### Computed bulk modulus, Poisson's ratio, elastic constant C13 and elastic constant C33 for crystals that contain tin

Listed below are bulk modulus, Poisson's ratio, elastic constant C13 and elastic constant C33 of 19 crystals that contain tin. Every value was calculated with r2SCAN+rVV10 using VASP 6.6.1.

| crystal | structure | bulk modulus (GPa) | Poisson's ratio | C13 (GPa) | C33 (GPa) |
|---|---|---|---|---|---|
| MgSnSe2 | P4/mmm | 60.73 | 0.258 | 19.8 | 140 |
| SnPbBr4 | R-3m | 16.58 | 0.319 | 11.8 | 19 |
| PtSnS4 | P3m1 | 42.97 | 0.246 | 16.1 | 30 |
| HfSnS4 | P-3m1 | 38.17 | 0.228 | 9.9 | 33 |
| SnPbO2 | P4/nmm | 39.24 | 0.273 | 18.5 | 30 |
| WSnSe2S2 | P3m1 | 42.16 | 0.237 | 14.0 | 38 |
| MgSnTe2 | P4/mmm | 49.29 | 0.246 | 12.4 | 122 |
| SnPb3O6 | R3 | 53.41 | 0.288 | 39.8 | 34 |
| Si3SnO6 | R3 | 64.73 | 0.293 | 9.3 | 50 |
| SnSe | P6_3mc | 29.03 | 0.257 | 13.5 | 28 |
| Ge3SnO6 | R3 | 53.58 | 0.288 | 17.4 | 35 |
| SnSe2 | CdI2 type | 32.50 | 0.247 | 12.7 | 28 |
| SnO | P4/nmm | 45.84 | 0.228 | 14.7 | 42 |
| Si7Sn | I-42m | 89.53 | 0.225 | 59.2 | 150 |
| GeSnN2 | R-3m | 165.41 | 0.294 | 103.7 | 244 |
| HfSnSe4 | P-3m1 | 33.40 | 0.240 | 11.0 | 30 |
| PtSnSe2S2 | P3m1 | 41.31 | 0.248 | 19.5 | 28 |
| SiSnC2 | P-6m2 | 79.53 | 0.291 | 7.4 | 28 |
| SiGeSn2 | P-4m2 | 62.34 | 0.240 | 43.6 | 99 |

With 165.41 GPa, GeSnN2 has the highest bulk modulus in the table, while SnPbBr4 has the lowest, 16.58 GPa. On the whole, the crystals with a higher elastic constant C33 are also those with a higher bulk modulus, with some exceptions. WSnSe2S2 runs against this: its elastic constant C33 is higher than that of SiSnC2 (38 GPa against 28 GPa), yet its bulk modulus, 42.16 GPa, is lower than the 79.53 GPa of SiSnC2. The 3 crystals that contain germanium have a mean bulk modulus of 93.78 GPa, the others one of 47.40 GPa.